The table lists substitution energy, distance to the site's neighbours and change in volume per atom for 7 point defects in crystals that contain silicon. All values were calculated at the PET-OMAD-S level with UPET 0.3.1.

```
crystal   crystal structure                      defect  substitution energy (eV)  mean distance to neighbours (Å)  change in volume (%)
SiGe3                Pmn2_1  Ga-doped, cell of 32 atoms                       0.0                           2.4196                   0.4
ZrCuSiAs             P4/nmm  Ta-doped, cell of 32 atoms                       1.4                           2.7046                  −1.0
Ga4SiPb                 R3m  As-doped, cell of 24 atoms                      −0.4                           2.8051                  −3.0
SiB3                   Imma   S-doped, cell of 32 atoms                      −0.3                           1.9078                   0.7
Si2GeSn                 R3m  As-doped, cell of 28 atoms                      −0.1                           2.4317                  −1.6
Si2GeN4                 R3m  Sb-doped, cell of 28 atoms                       2.8                           1.9617                   2.9
Ta2Si                I4/mcm  Mo-doped, cell of 24 atoms                       0.4                           2.9885                  −0.6
```

Sb-doped Si2GeN4 has the largest change in volume per atom here (2.9 %). As-doped Ga4SiPb has the smallest (−3.0 %). A larger change in volume per atom mostly goes with a smaller distance to the site's neighbours here. An example against the trend: Mo-doped Ta2Si has a change in volume per atom of −0.6 %, As-doped Si2GeSn one of −1.6 %. The distance to the site's neighbours of Mo-doped Ta2Si is 2.9885 Å, which is larger than 2.4317 Å for As-doped Si2GeSn.

The defects are neutral. Their energies are for atoms exchanged with the pure elements.